Below are 13 ruthenium vacancies in crystals that contain ruthenium with their outward shift of the neighbours and defect formation energy, each calculated with PET-OMAD-S using UPET.

```
crystal,crystal structure,defect,mean outward shift of neighbours (Å),defect formation energy (eV)
RuBiO3,R3c,"Ru vacancy, cell of 29 atoms",0.12,-0.699
RuSi,P2_13,"Ru vacancy, cell of 31 atoms",-0.06,-0.044
ZrRuAs,P-62m,"Ru vacancy, cell of 26 atoms",0.00,1.092
TaRuN,P4/nmm,"Ru vacancy, cell of 23 atoms",-0.02,1.226
Ru4Si3Ge,R3,"Ru vacancy (next to 1 Ge, 6 Ru and 6 Si), cell of 31 atoms",-0.05,1.290
Al4RhRu3,Im-3m,"Ru vacancy, cell of 31 atoms",0.01,1.508
Al4Co2CuRu,I4/mmm,"Ru vacancy, cell of 31 atoms",0.00,1.523
NbIrRu2,P4/mmm,"Ru vacancy, cell of 31 atoms",0.00,2.244
TaRu3,Cu3Au type,"Ru vacancy, cell of 31 atoms",-0.01,2.374
Ru6WMo,P-6m2,"Ru vacancy (site 2 of 2), cell of 23 atoms",-0.01,2.939
Ru,hcp,"Ru vacancy, cell of 35 atoms",-0.01,2.952
Ru2B3,P6_3/mmc,"Ru vacancy, cell of 39 atoms",-0.08,3.053
RuO2,P4_2/mnm,"Ru vacancy, +1% biaxial strain in the (001) plane, cell of 23 atoms",0.19,3.202
```

The largest outward shift of the neighbours belongs to the Ru vacancy in RuO2, the smallest to the Ru vacancy in Ru2B3. Knowing the defect formation energy of a crystal in this table says little about its outward shift of the neighbours. The pure elements serve as the reservoir for exchanged atoms, and every defect is neutral.